Tin-doped crystals: calculated change in volume per atom, substitution energy and distance to the site's neighbours

Here we look at 7 tin-doped crystals. Their change in volume per atom, substitution energy and distance to the site's neighbours, given in the table, come from calculations with PET-OMat-S carried out in UPET.

| crystal | crystal structure | defect | change in volume (%) | substitution energy (eV) | mean distance to neighbours (Å) |
|---|---|---|---|---|---|
| Ga4In3P7 | Cm | Sn-doped, cell of 28 atoms | 0.27 | 0.6 | 2.546 |
| Al3SbAs2 | I-4m2 | Sn-doped, cell of 30 atoms | 0.27 | 1.1 | 2.631 |
| CrMoN2 | P6_3/mmc | Sn-doped, cell of 32 atoms | 1.58 | 4.5 | 2.301 |
| Al2SbAs | R3m | Sn-doped, cell of 32 atoms | 1.65 | 0.9 | 2.765 |
| HfTiN2 | Pmmn | Sn-doped, cell of 32 atoms | 1.86 | 6.3 | 2.204 |
| Ni3Si | Cu3Au type | Sn-doped, cell of 32 atoms | 2.43 | 1.4 | 2.578 |
| Si3Ge3N8 | P31c | Sn-doped, cell of 28 atoms | 4.37 | 3.9 | 2.003 |

The distance to the site's neighbours ranges from 2.003 Å for Sn-doped Si3Ge3N8 up to 2.765 Å for Sn-doped Al2SbAs. The substitution energy and the distance to the site's neighbours tend to move in opposite directions: where the substitution energy is higher, the distance to the site's neighbours is usually smaller. A case that runs against it is Sn-doped Al3SbAs2, whose substitution energy of 1.1 eV exceeds the 0.6 eV of Sn-doped Ga4In3P7, while its distance to the site's neighbours of 2.631 Å is larger than the value for Sn-doped Ga4In3P7, 2.546 Å. Taking the 3 crystals that contain nitrogen as one group, we find a mean distance to the site's neighbours of 2.169 Å, and for all other crystals 2.630 Å. We treat the defects as neutral and take their energies for atoms exchanged with the pure elements.